## Calculated volume per atom, band gap and density for crystals of two elements

The unnamed code was used to calculate the volume per atom, band gap and density of 9 crystals of two elements with PBE+D3(BJ), and the results were entered in the table. The column of mean atomic masses was obtained from the formulas, not from the calculations.

```
crystal    structure  mean atomic mass (u)  volume per atom (Å³)  band gap (eV)  density (g/cm³)
RbO             Immm                 50.73                22.273          1.865            3.782
BAs      zinc blende                 42.87                13.517          1.176            5.266
Si3As4         P-43m                 54.85                21.095          0.316            4.318
GeP             C2/m                 51.80                19.709          0.299            4.364
HfSe2      CdI2 type                112.14                24.283          0.266            7.669
WTe2          Pmn2_1                146.35                24.763          0.000            9.813
ReTe2           Pnma                147.14                24.186          0.000           10.102
LaTe2       P6_3/mmc                131.37                36.177          0.000            6.030
TaO2        P6_3/mmc                 70.98                12.470          0.000            9.452
```

Divided into the 3 crystals that contain tellurium and the remaining ones, the table gave mean values of band gap of 0.000 eV and 0.654 eV. The crystals with the higher mean atomic mass generally had the smaller band gap. An exception was RbO: its mean atomic mass of 50.73 u was higher than the 42.87 u of BAs, yet its band gap, 1.865 eV, was larger than that of BAs, 1.176 eV.